Table of mean nearest-neighbour distance and surface energy for films with (110) faces

Calculations with SevenNet-l3i5 in SevenNet yield the mean nearest-neighbour distance and surface energy for 15 films with (110) faces. These values make up the table.

| crystal | crystal structure | film | mean nearest-neighbour distance (Å) | surface energy (J/m²) |
|---|---|---|---|---|
| ScRu(110) | CsCl type | 9.1 Å | 2.7073 | 1.49 |
| CrB4(110) | Immm | 9.7 Å | 1.7662 | 2.21 |
| Fe3C2(110) | I4/mmm | 8.0 Å | 1.9223 | 0.79 |
| CdGeAs2(110) | I-42d | 4.2 Å | 2.4517 | 0.40 |
| TiO2(110) | P4_2/mnm | 9.7 Å | 1.9017 | 0.69 |
| ScTaFeRu(110) | P4mm | 8.7 Å | 2.5005 | 1.59 |
| IrO2(110) | I4_1/amd | 6.8 Å | 1.9465 | 1.17 |
| Mo6C5(110) | C2/m | 13.2 Å | 2.0634 | 2.09 |
| WP(110) | I4_1md | 6.8 Å | 2.3619 | 1.83 |
| MgCdS2(110) | P4/mmm | 8.0 Å | 2.6261 | 0.28 |
| CaC2(110) | I4/mmm | 13.5 Å | 1.6983 | 0.33 |
| BaSrO2(110) | P4/mmm | 5.4 Å | 2.4827 | 0.29 |
| Al2CoNi(110) | P4/mmm | 4.0 Å | 2.4157 | 1.62 |
| AlPt(110) | P4/mmm | 13.7 Å | 2.6252 | 1.02 |
| BP(110) | zinc blende | 4.8 Å | 1.8957 | 1.43 |

Within this set, knowing the mean nearest-neighbour distance of a crystal says little about its surface energy. The mean nearest-neighbour distance hardly separates ScTaFeRu(110) (2.5005 Å) from BaSrO2(110) (2.4827 Å). The surface energy does, with 1.59 J/m² against 0.29 J/m². Among these crystals, ScRu(110) reaches the largest mean nearest-neighbour distance. The crystal with the smallest mean nearest-neighbour distance is CaC2(110).